Band gap, ionisation energy and electron affinity of films with (11-20) faces that contain selenium

Listed: band gap, ionisation energy and electron affinity of 12 films with (11-20) faces that contain selenium, computed with LDA in SIESTA. The crystal structures had been relaxed with a different method, PBE, before these calculations.

| crystal | crystal structure | film | band gap (eV) | ionisation energy (eV) | electron affinity (eV) |
|---|---|---|---|---|---|
| ZrCdSeC(11-20) | P3m1 | 4.0 Å | 1.179 | 4.19 | 3.007 |
| Pb2SeS(11-20) | R-3m | 4.3 Å | 1.596 | 4.94 | 3.342 |
| Zn2TeSe(11-20) | – | 8 Å, Te at the surface | 2.248 | 5.82 | 3.571 |
| SnPbTeSe(11-20) | R3m | 4.5 Å | 1.125 | 4.86 | 3.735 |
| Cd2SeS(11-20) | P3m1 | 4.3 Å | 2.383 | 6.30 | 3.918 |
| Zn3Se2S(11-20) | P3m1 | 8.0 Å | 2.130 | 6.15 | 4.015 |
| ZnSe(11-20) | – | 8 Å, Se at the surface | 2.180 | 6.21 | 4.027 |
| Zn2SeS(11-20) | – | 8 Å, S at the surface | 2.278 | 6.31 | 4.032 |
| SnPbSeS(11-20) | R3m | 6.4 Å | 0.497 | 4.60 | 4.106 |
| Zn3Cd2SeS4(11-20) | R3m | 8.0 Å | 2.063 | 6.33 | 4.268 |
| PtTeSe(11-20) | P3m1 | 3.9 Å | 0.569 | 5.02 | 4.452 |
| ZnHg2SeS2(11-20) | P3m1 | 8.3 Å | 1.179 | 5.96 | 4.779 |

A higher ionisation energy mostly goes with a larger band gap here. The trend is not followed by Zn3Cd2SeS4(11-20) and Zn2TeSe(11-20). The ionisation energy of Zn3Cd2SeS4(11-20) is higher (6.33 eV, against 5.82 eV for Zn2TeSe(11-20)), while the band gap of Zn3Cd2SeS4(11-20), at 2.063 eV, is smaller than the 2.248 eV of Zn2TeSe(11-20).

The tendency is also broken by PtTeSe(11-20) and ZrCdSeC(11-20). The ionisation energy of PtTeSe(11-20) is higher than that of ZrCdSeC(11-20) (5.02 eV compared with 4.19 eV), yet PtTeSe(11-20) shows a smaller band gap (0.569 eV compared with 1.179 eV). With almost equal ionisation energy, 4.94 eV for Pb2SeS(11-20) and 5.02 eV for PtTeSe(11-20), the two still differ clearly in band gap (1.596 eV and 0.569 eV).